**Computed minimum direct gap, maximum zone-centre phonon frequency without LO shift, basal-plane lattice thermal conductivity at 300 K and mean nearest-neighbour distance, crystals of space group P3m1**

For 11 crystals of space group P3m1, the minimum direct gap, maximum zone-centre phonon frequency without LO shift, basal-plane lattice thermal conductivity at 300 K and mean nearest-neighbour distance below were calculated with r2SCAN in the unnamed code.

| crystal | minimum direct gap (eV) | max. phonon at Γ, no LO shift (cm⁻¹) | basal-plane lattice thermal conductivity at 300 K (W/(m K)) | mean nearest-neighbour distance (Å) |
|---|---|---|---|---|
| AlGa2InSb4 | 0.269 | 320.8 | 18.1 | 2.6845 |
| Al3Ga2InSb6 | 0.296 | 326.6 | 22.5 | 2.6826 |
| AlIn5As2P4 | 0.488 | 457.6 | 16.4 | 2.4362 |
| ZnCd5Se6 | 1.063 | 223.9 | 4.7 | 2.6028 |
| Ga3AlAs4 | 1.097 | 371.7 | 38.8 | 2.4525 |
| ZnCd5Te6 | 1.141 | 182.2 | 4.0 | 2.7899 |
| Cd2SeS | 1.216 | 260.6 | 7.5 | 2.5745 |
| Ga4AsP3 | 1.393 | 381.7 | 54.1 | 2.3750 |
| Mg2ZnCdTe4 | 1.651 | 280.4 | 5.8 | 2.7495 |
| Al3Ga3AsP5 | 1.848 | 472.0 | 54.9 | 2.3765 |
| MgZn3Se4 | 2.051 | 320.7 | 13.9 | 2.4653 |

Al3Ga3AsP5 has the highest basal-plane lattice thermal conductivity at 300 K in the table, 54.9 W/(m K). ZnCd5Te6 has the lowest basal-plane lattice thermal conductivity at 300 K, 4.0 W/(m K). Crystals with a higher maximum zone-centre phonon frequency without LO shift mostly have a higher basal-plane lattice thermal conductivity at 300 K. AlIn5As2P4 breaks this tendency: its maximum zone-centre phonon frequency without LO shift is higher than that of Al3Ga2InSb6 (457.6 cm⁻¹ against 326.6 cm⁻¹), yet its basal-plane lattice thermal conductivity at 300 K is lower (16.4 W/(m K) against 22.5 W/(m K)). The mean basal-plane lattice thermal conductivity at 300 K is 41.0 W/(m K) among the 4 crystals that contain arsenic and 10.9 W/(m K) among the rest.